The table below lists the formation energy and lattice parameter a of 6 crystals with the spinel structure, calculated with RPBE in Quantum ESPRESSO. The column for mean atomic mass requires no calculation of the kind described above. It is determined by the formula.

| crystal | formation energy (eV/atom) | a (Å) | mean atomic mass (u) |
|---|---|---|---|
| In2CdO4 | −1.33 | 9.3891 | 58.0 |
| MgAl2O4 | −2.79 | 8.2256 | 20.3 |
| Ga2CdO4 | −1.49 | 8.8124 | 45.1 |
| Sc2CdO4 | −2.70 | 9.1483 | 38.0 |
| CdAl2O4 | −2.25 | 8.5333 | 32.9 |
| ZnAl2O4 | −2.44 | 8.2348 | 26.2 |

Of the crystals in the table, In2CdO4 has the largest lattice parameter a (9.3891 Å) and MgAl2O4 the smallest (8.2256 Å). Crystals with a higher mean atomic mass tend to have a larger lattice parameter a as well. Ga2CdO4 and Sc2CdO4 run against this tendency. Ga2CdO4 has the higher mean atomic mass of the two (45.1 u against 38.0 u), yet its lattice parameter a is smaller (8.8124 Å against 9.1483 Å). For the 3 entries that contain aluminium, the lattice parameter a averages 8.3312 Å. The remaining entries average 9.1166 Å.